Crystals that contain selenium and their band gaps

We calculated band gaps for 12 crystals that contain selenium with PW91, using GPAW, and put the results in the table below. For the structures, we started from ones relaxed with PBEsol. Just to be clear, the mean atomic mass comes from the formula, not from the calculations.

```
crystal             mean atomic mass (u)  band gap (eV)
GaAgTeSe (Cc)                       96.0           0.28
GeSeS (I2_12_12_1)                  61.2           1.66
MgZnSe2 (P3m1)                      61.9           1.65
CaMn4ZnSe8 (F-43m)                  68.4           0.00
CrCoTeSe (P3m1)                     79.4           0.00
WSe3 (P4/nmm)                      105.2           0.00
Zn2Cd2SeS3 (Fmm2)                   66.3           1.24
CrFeTeSe (P3m1)                     78.6           0.00
MgZnTeSe (R3m)                      74.1           0.50
MgZnSe2 (R3m)                       61.9           1.64
MgSe (wurtzite)                     51.6           2.54
Pb5TeSe2S2 (Amm2)                  138.6           0.15
```

The 4 crystals that contain magnesium have a mean band gap of 1.58 eV, the rest 0.42 eV. Crystals with a larger band gap mostly have a lower mean atomic mass. It doesn't hold for GaAgTeSe compared with CaMn4ZnSe8. Its band gap is larger (0.28 eV against 0.00 eV), yet its mean atomic mass, at 96.0 u, is higher than that of CaMn4ZnSe8, at 68.4 u.